**Survey of surface energy and mean nearest-neighbour distance across films with (010) faces that contain tungsten**

The following 14 films with (010) faces that contain tungsten were calculated with PET-OMAD-S. The program was UPET 0.3.1. The table shows their surface energy and mean nearest-neighbour distance.

```
crystal,crystal structure,film,surface energy (J/m²),mean nearest-neighbour distance (Å)
TiTaW2(010),Cmm2,6.9 Å,2.775,2.6932
TiW2(010),Cmmm,6.7 Å,2.778,2.6670
WMo2(010),Cmmm,6.6 Å,3.315,2.6583
WMo4(010),Fmmm,6.6 Å,3.166,2.6561
NbW(010),Cmme,4.5 Å,2.758,2.6332
Ta3WMo2(010),Amm2,8.0 Å,3.413,2.6284
TiW3(010),Cmmm,4.5 Å,2.949,2.5964
TaW2Mo(010),Cmm2,4.5 Å,3.017,2.5915
WMoSi2Ge2(010),Cmmm,12.1 Å,1.889,2.5781
W3Si4Ge2(010),Fmm2,20.8 Å,1.833,2.5703
ZrWSi2(010),Pmc2_1,5.0 Å,2.121,2.5021
WP2(010),Cmc2_1,16.8 Å,1.449,2.2734
HfWO4(010),Cmmm,10.5 Å,1.121,1.9836
NbWO4(010),Cmmm,3.6 Å,1.389,1.9600
```

The surface energy and the mean nearest-neighbour distance tend to rise together. Where the surface energy is higher, the mean nearest-neighbour distance is mostly larger too. Compare Ta3WMo2(010) and TiTaW2(010). The surface energy of Ta3WMo2(010) is higher, at 3.413 J/m² against 2.775 J/m². Yet its mean nearest-neighbour distance is smaller: 2.6284 Å against 2.6932 Å.